### Results: surface energy and mean nearest-neighbour distance of films with (111) faces

The table below lists the surface energy and mean nearest-neighbour distance of 14 films with (111) faces, all calculated with SevenNet-0 in SevenNet.

| crystal | crystal structure | film | surface energy (J/m²) | mean nearest-neighbour distance (Å) |
|---|---|---|---|---|
| LaPb3(111) | Cu3Au type | 11.5 Å | 0.4 | 3.2820 |
| MgCd3(111) | Cu3Au type | 7.7 Å | 0.4 | 3.1391 |
| Al3Cu(111) | Cu3Au type | 9.0 Å | 0.5 | 2.6735 |
| Mg2Sn(111) | antifluorite | 11.8 Å | 0.5 | 2.9035 |
| LaIn3(111) | Cu3Au type | 8.3 Å | 0.5 | 3.2835 |
| Al(111) | fcc | 11.6 Å | 0.6 | 2.8403 |
| Mg3Pd(111) | Cu3Au type | 7.2 Å | 0.7 | 2.8645 |
| Au(111) | fcc | 9.5 Å | 0.7 | 2.9495 |
| NiSi2(111) | fluorite | 15.6 Å | 0.8 | 2.3327 |
| FePd3(111) | Cu3Au type | 4.4 Å | 1.1 | 2.4990 |
| CeB6(111) | Pm-3m | 4.8 Å | 1.6 | 1.7699 |
| HfRh3(111) | Cu3Au type | 6.8 Å | 1.9 | 2.7497 |
| Ir(111) | fcc | 15.5 Å | 2.0 | 2.6926 |
| Ru(111) | fcc | 10.9 Å | 3.0 | 2.6561 |

The mean nearest-neighbour distance of Al3Cu(111) and of Ir(111) is nearly identical, at 2.6735 Å and 2.6926 Å, yet the surface energy is 0.5 J/m² for Al3Cu(111) and 2.0 J/m² for Ir(111). Crystals with a larger mean nearest-neighbour distance mostly show a lower surface energy, with some exceptions. Comparing Ir(111) and NiSi2(111) shows an exception. The mean nearest-neighbour distance is larger for Ir(111) (2.6926 Å) than for NiSi2(111) (2.3327 Å). The surface energy, however, is higher for Ir(111) (2.0 J/m²) than for NiSi2(111) (0.8 J/m²).